Calculated elastic constant C12, longitudinal speed of sound and maximum atomic spin moment for a set of crystals of space group P4/mmm

Listed below are 6 crystals of space group P4/mmm together with their elastic constant C12, longitudinal speed of sound and maximum atomic spin moment. These quantities were computed with PBEsol, and the calculations were run in Quantum ESPRESSO. The mean atomic mass follows from the formula of each compound and is included for reference, not as a calculated result.

\begin{tabular}{lrrrr}
\hline
crystal & mean atomic mass (u) & C12 (GPa) & longitudinal speed of sound (km/s) & max. spin moment of an atom (μB) \\
\hline
FeNiPt2 & 126.2 & 203 & 4.970 & 3.187 \\
FePd3 & 93.8 & 92 & 5.226 & 3.096 \\
FeNi & 57.3 & 57 & 6.276 & 2.591 \\
CdCoO2 & 50.8 & 168 & 5.407 & 2.546 \\
V2AlFe3 & 49.4 & 162 & 7.245 & 0.862 \\
Al2CoCu & 44.1 & 51 & 6.504 & 0.002 \\
\hline
\end{tabular}

The table shows a tendency for the longitudinal speed of sound to decrease as the mean atomic mass increases, such that crystals with a higher mean atomic mass mostly have a lower longitudinal speed of sound. A counterexample is provided by FeNi and CdCoO2. With a mean atomic mass of 57.3 u, FeNi exceeds the 50.8 u of CdCoO2 in this respect, yet its longitudinal speed of sound is higher: 6.276 km/s, as opposed to 5.407 km/s for CdCoO2. Of all the entries, V2AlFe3 shows the highest longitudinal speed of sound (7.245 km/s), while FeNiPt2 shows the lowest longitudinal speed of sound (4.970 km/s).